## Crystals of the CsCl type that contain palladium and their formation energy and lattice parameter a

I ran 6 crystals of the CsCl type that contain palladium through VASP 6.6.1 at the LDA level. The table gives their formation energy and lattice parameter a.

```
crystal  formation energy (eV/atom)   a (Å)
CoPd                           0.24  2.9209
FePd                           0.19  2.9644
MnPd                           0.16  3.0022
PdPt                           0.08  3.0802
PdSi                          -0.35  3.0090
AlPd                          -0.92  3.0215
```

- If you sort by formation energy, the lattice parameter a mostly drops as you go. A higher formation energy tends to mean a smaller lattice parameter a.
- PdPt and PdSi go against this. PdPt has the higher formation energy of the two (0.08 eV/atom against -0.35 eV/atom), but its lattice parameter a is larger: 3.0802 Å against 3.0090 Å.
- CoPd has the highest formation energy, at 0.24 eV/atom. AlPd has the lowest, at -0.92 eV/atom.